For each of 10 crystals that contain aluminium, the following table gives the Poisson's ratio, bulk modulus and Young's modulus as calculated with EAM in LAMMPS.

\begin{tabular}{lrrrr}
\hline
crystal & structure & Poisson's ratio & bulk modulus (GPa) & Young's modulus (GPa) \\
\hline
Al7Ag & Cmmm & 0.3636 & 87.67 & 72 \\
Al4Ni3 & C2/m & 0.3586 & 134.63 & 114 \\
Ti4Al7Pt & Pmmm & 0.3435 & 71.44 & 67 \\
AlCuAg & P3m1 & 0.3596 & 120.16 & 101 \\
MgAl7 & P-6m2 & 0.4081 & 84.23 & 46 \\
AlWMo2 & Imm2 & 0.3137 & 199.80 & 223 \\
Al9CuAg2 & P4/mmm & 0.3571 & 99.45 & 85 \\
Al3CuAg & R3m & 0.3511 & 101.28 & 90 \\
AlCuWMo & F-43m & 0.3510 & 137.26 & 123 \\
Al2Cu & I4/mmm & 0.3220 & 178.10 & 190 \\
\hline
\end{tabular}

In most cases, a higher bulk modulus goes together with a higher Young's modulus. This does not hold for MgAl7 compared with Ti4Al7Pt. With a higher bulk modulus, 84.23 GPa versus 71.44 GPa, MgAl7 nonetheless has a lower Young's modulus, 46 GPa versus 67 GPa. With 223 GPa, AlWMo2 shows the highest Young's modulus in the table, while the lowest Young's modulus, 46 GPa, belongs to MgAl7.